## Properties of crystals of three elements: elastic constant C11 and Young's modulus

Listed here are elastic constant C11 and Young's modulus for 16 crystals of three elements. The values were obtained from calculations with rev-vdW-DF2 in VASP.

| crystal | structure | C11 (GPa) | Young's modulus (GPa) |
|---|---|---|---|
| FeRu2Sn | Heusler | 305 | 239.0 |
| B4PN3 | P-6m2 | 611 | 153.2 |
| B3AsN2 | R32 | 322 | 88.5 |
| Sr2MgS3 | P-3m1 | 95 | 84.0 |
| MnH2O2 | P-3m1 | 131 | 76.4 |
| SnPb3O6 | R3 | 151 | 64.7 |
| ReSeS | P-3m1 | 117 | 62.3 |
| ZrSeS | P3m1 | 121 | 59.8 |
| AlSiSe | R-3m | 111 | 57.3 |
| SnPbO2 | P4mm | 83 | 50.7 |
| SnSeS | P-3m1 | 109 | 49.4 |
| La2GeCl2 | R-3m | 78 | 39.1 |
| Ni2SeS | P4mm | 63 | 38.4 |
| Cu2SeS | P4mm | 79 | 35.3 |
| CsLiSe | P4/nmm | 41 | 32.9 |
| Ta3AlC | Pm-3m | 228 | 21.0 |

Of the listed crystals, FeRu2Sn has the highest Young's modulus, at 239.0 GPa, and Ta3AlC the lowest, at 21.0 GPa. Where the elastic constant C11 is higher, the Young's modulus is usually higher too. Not all crystals follow this pattern. For Ta3AlC, the elastic constant C11 is 228 GPa and thus higher than the 95 GPa of Sr2MgS3, while the Young's modulus of Ta3AlC (21.0 GPa) is lower than that of Sr2MgS3 (84.0 GPa).